The following table gathers 12 crystals of space group R3 that contain oxygen. For each of them, the lattice parameter a and density were obtained by calculation with PW91 in SIESTA 5.4.2.

| crystal | a (Å) | density (g/cm³) |
|---|---|---|
| TiAlBi2O6 | 5.579 | 8.1 |
| TaNbAg2O6 | 5.581 | 7.8 |
| ScAlBi2O6 | 5.613 | 7.7 |
| LaAlBi2O6 | 5.904 | 7.6 |
| ScAlIn2O6 | 5.350 | 5.7 |
| AlGa3O6 | 5.013 | 5.6 |
| Li2TiWO6 | 5.130 | 5.2 |
| Sc2AlGaO6 | 5.170 | 4.4 |
| Sc3AlO6 | 5.233 | 3.9 |
| V3InO6 | 6.021 | 2.7 |
| V3GaO6 | 5.905 | 2.6 |
| V3AlO6 | 5.864 | 2.3 |

The density spans a range from 2.3 g/cm³ for V3AlO6 up to 8.1 g/cm³ for TiAlBi2O6. In this set of crystals, knowing the lattice parameter a tells us little about the density. The two show no clear connection. Among the 3 crystals that contain vanadium, the mean density is 2.5 g/cm³. The remaining crystals have a mean of 6.2 g/cm³.

Volumes calculated with PW91 tend to be slightly larger than measured ones, which makes the densities slightly too low.